The table that follows reports the longitudinal speed of sound, bulk modulus, transverse speed of sound and lattice parameter a of 7 crystals of space group Fm-3m that contain tungsten, each calculated with EAM in LAMMPS 22 Jul 2025.

| crystal | longitudinal speed of sound (km/s) | bulk modulus (GPa) | transverse speed of sound (km/s) | a (Å) |
|---|---|---|---|---|
| WMo3 | 6.188 | 300.12 | 3.26 | 6.317 |
| W3Mo | 5.373 | 291.81 | 2.95 | 6.336 |
| TaW3 | 4.918 | 278.26 | 2.64 | 6.385 |
| FeW3 | 4.984 | 253.31 | 2.72 | 6.198 |
| Fe3W | 5.642 | 246.90 | 2.88 | 5.811 |
| Ta3W | 4.344 | 218.22 | 2.18 | 6.522 |
| Pd7W | 4.174 | 167.49 | 1.77 | 7.869 |

The highest bulk modulus in the table belongs to WMo3 (300.12 GPa), and the lowest belongs to Pd7W (167.49 GPa). There is a broad tendency for the bulk modulus to be higher in crystals whose transverse speed of sound is higher. Compare Fe3W with TaW3. The transverse speed of sound is higher for Fe3W (2.88 km/s against 2.64 km/s), but the bulk modulus of Fe3W is lower (246.90 GPa against 278.26 GPa).